# Results for crystals that contain sulfur: effective electron mass, minimum direct gap and effective hole mass

This table gives the effective electron mass, minimum direct gap and effective hole mass for 10 crystals that contain sulfur. The values come from calculations with LDA, done in VASP. Before these calculations, the structures were relaxed with PBE+D3(BJ).

```
crystal,structure,electron mass (mₑ),minimum direct gap (eV),hole mass (mₑ)
In2SeS,P-3m1,0.07,0.342,0.12
GaInSeS,P-6m2,0.10,0.409,0.26
Sn3Se2S4,P-3m1,0.32,1.003,0.60
Bi2S3,Pnma,0.41,1.159,1.65
PtSnS4,P2/m,0.44,0.979,0.46
WMoSe2S2,P-6m2,0.48,1.202,0.76
Mo2Se3S,P3m1,0.53,1.229,0.89
ZrSn3S8,P2/m,0.53,0.762,0.41
Mo2SeS3,P-3m1,0.64,1.585,0.85
PtSnS4,C2/m,0.92,1.059,0.48
```

At the top of the range in minimum direct gap stands Mo2SeS3, with 1.585 eV. At the bottom stands In2SeS, with 0.342 eV. Most crystals with a larger effective hole mass also have a larger minimum direct gap. The rule is not strict. Bi2S3 and Mo2SeS3 go against this tendency. The effective hole mass of Bi2S3 is larger, 1.65 mₑ against 0.85 mₑ. Yet its minimum direct gap is smaller, 1.159 eV against 1.585 eV.